**Computed band gap and mean nearest-neighbour distance of selected sheets that contain indium**

We calculated the band gap and mean nearest-neighbour distance of 9 sheets that contain indium with PBE+D3(BJ), using VASP. The table shows the results.

| crystal | form | band gap (eV) | mean nearest-neighbour distance (Å) |
|---|---|---|---|
| GaInSe2 | turned 180°, Se over a hollow | 1.0 | 2.573 |
| InSb | 4 layers | 0.0 | 2.994 |
| MgIn2Se4 | 2 layers | 0.6 | 2.583 |
| InSbTe2S | 3 layers | 0.3 | 2.851 |
| GaInS2 | turned 180°, S over In | 1.5 | 2.443 |
| ZnIn2S4 | parallel, S over S | 0.0 | 2.434 |
| InPN2 | single layer | 0.0 | 1.809 |
| In4TeSe2S | single layer | 1.4 | 2.643 |
| In2Te3 | 3 layers | 0.0 | 2.942 |

The largest mean nearest-neighbour distance belongs to InSb, at 2.994 Å, while InPN2 has the smallest, at 1.809 Å. In this table, the band gap and the mean nearest-neighbour distance show no clear relation.